# Calculated mean nearest-neighbour distance and band gap for single layers that contain sulfur

The table covers 10 single layers that contain sulfur. Its columns give the mean nearest-neighbour distance and band gap, computed with rev-vdW-DF2 in VASP 6.6.1.

| crystal | mean nearest-neighbour distance (Å) | band gap (eV) |
|---|---|---|
| Ge2BiSbS5 | 2.7069 | 0.721 |
| Ti2W2Te7S | 2.6637 | 0.000 |
| In3Se2S | 2.6155 | 1.553 |
| ZrSeS | 2.6073 | 0.652 |
| Pt3Te3Se2S | 2.5960 | 0.000 |
| HfPtTe2S2 | 2.5393 | 0.000 |
| Ge2Sn2SeS3 | 2.5285 | 0.790 |
| CuSnS2 | 2.4100 | 0.000 |
| MnSeS | 2.3599 | 0.000 |
| ZrSO | 2.2804 | 1.807 |

There is no clear link between mean nearest-neighbour distance and band gap in this table. With 2.5393 Å and 2.5285 Å, HfPtTe2S2 and Ge2Sn2SeS3 are nearly level in mean nearest-neighbour distance. In band gap they differ clearly: 0.000 eV against 0.790 eV.